In this section we compare 9 crystals of space group Imm2. With PBEsol in VASP, we calculate their shear modulus and entropy at 298 K, which the table lists.

```
crystal,shear modulus (GPa),entropy at 298 K (J/(K·mol of atoms))
Ga2InSb3,26.3,40.77
Cd2HgS3,16.9,38.78
Al2InSb3,26.0,37.01
AlIn2As3,30.5,35.34
Ga2InAs3,35.9,35.23
Ga3Sb2P,36.7,34.75
B3SbAs2,110.2,17.39
AlB2P3,92.8,14.20
SiC,130.6,10.13
```

Crystals with a higher entropy at 298 K tend to have a lower shear modulus. The trend breaks for Ga2InSb3 and Cd2HgS3. Although the entropy at 298 K of Ga2InSb3 is higher (40.77 J/(K·mol of atoms), compared with 38.78 J/(K·mol of atoms) for Cd2HgS3), the shear modulus of Ga2InSb3 is higher (26.3 GPa, compared with 16.9 GPa). The entropy at 298 K ranges from 10.13 J/(K·mol of atoms) for SiC up to 40.77 J/(K·mol of atoms) for Ga2InSb3.